For 6 crystals of three elements the table gives maximum zone-centre phonon frequency without LO shift, transverse speed of sound and shear modulus. The numbers were calculated with PET-MAD-S 1.6, run in UPET 0.3.1.

```
crystal         max. phonon at Γ, no LO shift (cm⁻¹)  transverse speed of sound (km/s)  shear modulus (GPa)
Ga2SbAs (R3m)                                    252                              2.52                 34.4
PtSnO2 (R-3m)                                    483                              1.63                 26.5
AlWSe4 (C2/m)                                    357                              2.39                 38.4
Y3Sc4N7 (R-3m)                                   615                              5.21                137.7
Sn4Se3S5 (Cm)                                    313                              2.31                 25.9
Zn5Te4Se (Cm)                                    205                              2.14                 25.4
```

Sort by maximum zone-centre phonon frequency without LO shift and the shear modulus mostly climbs along, though a few crystals step out of line. Compare PtSnO2 and Ga2SbAs. The maximum zone-centre phonon frequency without LO shift of PtSnO2 is higher (483 cm⁻¹ against 252 cm⁻¹), but its shear modulus is lower (26.5 GPa against 34.4 GPa). Split the table: the 3 crystals that contain selenium average 292 cm⁻¹ in maximum zone-centre phonon frequency without LO shift, the remaining ones 450 cm⁻¹.